Table of elastic constant C12 and mean nearest-neighbour distance for crystals with the Heusler structure

For 12 crystals with the Heusler structure we calculated the elastic constant C12 and mean nearest-neighbour distance with MACE-MPA-0 in MACE, and the results are gathered in the table below.

```
crystal	C12 (GPa)	mean nearest-neighbour distance (Å)
NaGa2Cd	31	3.041
Cd2AgAu	78	2.929
HfPt2Sn	161	2.883
VCd2Rh	95	2.833
NiAg2Sn	104	2.818
Ta2CoMo	180	2.723
TiZn2Ni	117	2.599
Al2NiRu	158	2.550
AlFe2Mo	175	2.538
Al2CoNi	146	2.485
CrGaCo2	158	2.479
FeNi2Si	187	2.459
```

The mean nearest-neighbour distance ranges from 2.459 Å for FeNi2Si up to 3.041 Å for NaGa2Cd. There is a general tendency for the elastic constant C12 to be lower in crystals whose mean nearest-neighbour distance is larger, with some exceptions. HfPt2Sn and TiZn2Ni break the pattern: HfPt2Sn has the larger mean nearest-neighbour distance of the two (2.883 Å versus 2.599 Å), and still its elastic constant C12 (161 GPa) is higher than that of TiZn2Ni (117 GPa). A further exception is found in Ta2CoMo and Al2CoNi, where Ta2CoMo has the larger mean nearest-neighbour distance of the two (2.723 Å versus 2.485 Å) while its elastic constant C12 (180 GPa) is higher than that of Al2CoNi (146 GPa).